## Crystals of the WC type: maximum zone-centre phonon frequency without LO shift, volume per atom and lattice parameter c

We calculated the maximum zone-centre phonon frequency without LO shift, volume per atom and lattice parameter c of 17 crystals of the WC type with r2SCAN, using VASP. The table collects the results. The mean atomic mass is not a calculated result. It follows from the formula.

| crystal | max. phonon at Γ, no LO shift (cm⁻¹) | volume per atom (Å³) | c (Å) | mean atomic mass (u) |
|---|---|---|---|---|
| SnS | 109.74 | 24.3 | 3.77 | 75.38 |
| ZrHf | 120.37 | 22.9 | 5.10 | 134.86 |
| AgSn | 128.36 | 22.2 | 4.57 | 113.29 |
| InAg | 149.88 | 20.6 | 4.61 | 111.34 |
| ZrSe | 235.01 | 20.1 | 3.63 | 85.10 |
| ZrAl | 305.23 | 20.0 | 4.92 | 59.10 |
| ZrGa | 242.27 | 19.9 | 4.67 | 80.47 |
| HfAl | 305.14 | 19.4 | 4.81 | 102.74 |
| TiAl | 353.12 | 16.5 | 4.63 | 37.42 |
| AlAg | 260.12 | 16.4 | 4.42 | 67.43 |
| NbP | 367.24 | 16.0 | 3.32 | 61.94 |
| CoAg | 212.79 | 14.4 | 4.61 | 83.40 |
| NbC | 499.86 | 11.6 | 2.86 | 52.46 |
| TaC | 498.46 | 11.5 | 2.86 | 96.48 |
| WN | 480.55 | 10.2 | 2.88 | 98.92 |
| MnCo | 317.96 | 10.1 | 3.91 | 56.94 |
| VC | 512.43 | 9.3 | 2.66 | 31.48 |

Crystals with a larger volume per atom mostly have a lower maximum zone-centre phonon frequency without LO shift. Compare ZrAl and CoAg. The volume per atom of ZrAl is larger, 20.0 Å³ against 14.4 Å³, but its maximum zone-centre phonon frequency without LO shift is higher: 305.23 cm⁻¹ against 212.79 cm⁻¹. NbC against MnCo is another exception. NbC has the larger volume per atom, 11.6 Å³ against 10.1 Å³, yet its maximum zone-centre phonon frequency without LO shift is higher: 499.86 cm⁻¹ against 317.96 cm⁻¹.